Each row of the table below is one of 9 crystals of space group P-43m that contain carbon. The columns give the maximum zone-centre phonon frequency without LO shift, elastic constant C12 and lattice parameter a, which we calculated with PET-MAD-S 1.6 in UPET.

```
crystal  max. phonon at Γ, no LO shift (cm⁻¹)  C12 (GPa)  a (Å)
Nb4Ge3C                                546.19      103.0  5.555
Ta4Ge3C                                551.85      112.5  5.538
Ge5C3                                  610.27       82.6  4.860
Si3SnC4                                829.08      120.3  4.535
Ta4GeC3                                698.52      108.1  5.073
GeSn4C3                                535.37       76.7  5.320
Ge7C                                   511.68       55.3  5.399
Ti4GeC3                                611.02      113.1  4.958
Ti4Ge3C                                589.75       81.4  5.516
```

When we sorted the crystals by elastic constant C12, the maximum zone-centre phonon frequency without LO shift mostly rose along with it: where the elastic constant C12 was higher, the maximum zone-centre phonon frequency without LO shift was usually higher too. The trend did not hold for every pair. Nb4Ge3C had the higher elastic constant C12 (103.0 GPa against 81.4 GPa), yet its maximum zone-centre phonon frequency without LO shift (546.19 cm⁻¹) was lower than that of Ti4Ge3C (589.75 cm⁻¹).